The data set covers 6 crystals that contain sulfur. For each of them it gives the density and maximum atomic spin moment, calculated with PBE+D3(BJ) using GPAW.

\begin{tabular}{lrr}
\hline
crystal & density (g/cm³) & max. spin moment of an atom (μB) \\
\hline
ReW3Se4S4 (P-6m2) & 8.8 & 0.41 \\
V3WSe4S4 (P-6m2) & 6.0 & 0.78 \\
VSnSe3S (Pm) & 5.5 & 0.87 \\
V2W2SeS7 (Pm) & 6.2 & 0.66 \\
Nb3VSe4S4 (P-3m1) & 5.6 & 0.68 \\
PtReMo2S8 (P3m1) & 6.6 & 0.20 \\
\hline
\end{tabular}

Of all entries, ReW3Se4S4 has the highest density (8.8 g/cm³) and VSnSe3S the lowest (5.5 g/cm³). A higher density usually comes with a smaller maximum atomic spin moment in this table, with some exceptions. Against this tendency, ReW3Se4S4 has a higher density than PtReMo2S8 (8.8 g/cm³ against 6.6 g/cm³) but a larger maximum atomic spin moment (0.41 μB against 0.20 μB). Averaged over the 3 crystals that contain tungsten, the density is 7.0 g/cm³, against 5.9 g/cm³ for the rest.